**Films with (111) faces: calculated work function, density of states near the Fermi level and net spin moment per atom**

Each row of the table below is one of 7 films with (111) faces. The columns give the work function, density of states near the Fermi level and net spin moment per atom, which we calculated with PBE in CP2K. As a first step, done beforehand, the crystal structures had been relaxed with PBEsol.

\begin{tabular}{lrrrrr}
\hline
crystal & crystal structure & film & work function (eV) & DOS within 0.2 eV of the Fermi level (states/eV per atom) & net moment per atom (μB) \\
\hline
FeCo3(111) & Cu3Au type & 4.0 Å & 4.1 & 1.291 & 1.94 \\
Fe3Ge(111) & Cu3Au type & 4.2 Å & 4.6 & 1.037 & 1.76 \\
Fe3Pt(111) & – & 8 Å, Pt at the surface & 4.8 & 1.133 & 2.20 \\
MnNi3(111) & Cu3Au type & 8.1 Å & 4.8 & 0.960 & 1.35 \\
GaNi3(111) & Cu3Au type & 6.1 Å & 4.9 & 0.997 & 0.22 \\
Ni(111) & fcc & 4.0 Å & 4.9 & 1.738 & 0.71 \\
Fe3Ni2Mo3(111) & – & 8 Å, Mo at the surface & 5.3 & 1.155 & 0.63 \\
\hline
\end{tabular}

When we sorted the crystals by net spin moment per atom, the work function mostly went the other way: where the net spin moment per atom was larger, the work function was usually smaller. The trend breaks for Fe3Pt(111) and Fe3Ge(111). Although the net spin moment per atom of Fe3Pt(111) is larger (2.20 μB, compared with 1.76 μB for Fe3Ge(111)), the work function of Fe3Pt(111) is larger (4.8 eV, compared with 4.6 eV). Of all the crystals, Fe3Ni2Mo3(111) had the largest work function (5.3 eV), while FeCo3(111) had the smallest (4.1 eV).